Films that contain zinc: ionisation energy and band gap

The following table gives calculated values of ionisation energy and band gap for 14 films that contain zinc. All values were obtained with PBEsol in VASP 6.6.1.

| crystal | crystal structure | film | ionisation energy (eV) | band gap (eV) |
|---|---|---|---|---|
| Zn3BeSeS3(11-20) | P3m1 | 5.6 Å | 6.1 | 2.624 |
| Zn2Cd2SeS3(11-20) | R3m | 4.0 Å | 6.0 | 2.276 |
| MgZnCd2S4(010) | Cm | 10.0 Å | 6.2 | 2.185 |
| ZnCd2Te3(100) | I-4m2 | 4.5 Å | 5.3 | 1.987 |
| MgZn3Hg2O6(100) | C2 | 5.1 Å | 6.0 | 1.829 |
| Zn5Te2Se2S(11-20) | R3m | 6.1 Å | 5.5 | 1.755 |
| Zn3Te2S(11-20) | P3m1 | 6.2 Å | 5.4 | 1.704 |
| MgZn4S5(100) | I-4 | 17.1 Å | 6.0 | 1.604 |
| ZnCd3Se4(11-20) | P3m1 | 10.5 Å | 5.7 | 1.455 |
| MgZnO2(11-20) | R-3m | 9.0 Å | 4.8 | 1.128 |
| HgZnTe2(11-20) | R3m | 8.9 Å | 5.1 | 1.087 |
| ZnSb(010) | Pbca | 3.8 Å | 4.6 | 0.913 |
| CaZn2P2(11-20) | P-3m1 | 6.0 Å | 4.3 | 0.735 |
| BaZn2As2(101) | – | 12 Å, As at the surface | 4.4 | 0.342 |

The ionisation energy is highest for MgZnCd2S4(010), at 6.2 eV, and lowest for CaZn2P2(11-20), at 4.3 eV. The band gap and the ionisation energy rise together in most cases, though not in every pair of crystals. ZnCd2Te3(100) departs from this trend. Its band gap is larger than that of MgZn4S5(100) (1.987 eV against 1.604 eV), yet its ionisation energy is lower (5.3 eV against 6.0 eV). A similar exception is presented by Zn3Te2S(11-20) and ZnCd3Se4(11-20). Of the two, Zn3Te2S(11-20) has the larger band gap (1.704 eV and 1.455 eV, respectively), while its ionisation energy of 5.4 eV is nonetheless lower than the value of 5.7 eV obtained for ZnCd3Se4(11-20). Separating out the 6 crystals that contain sulfur gives a mean ionisation energy of 5.9 eV for this group and 5.0 eV for the others.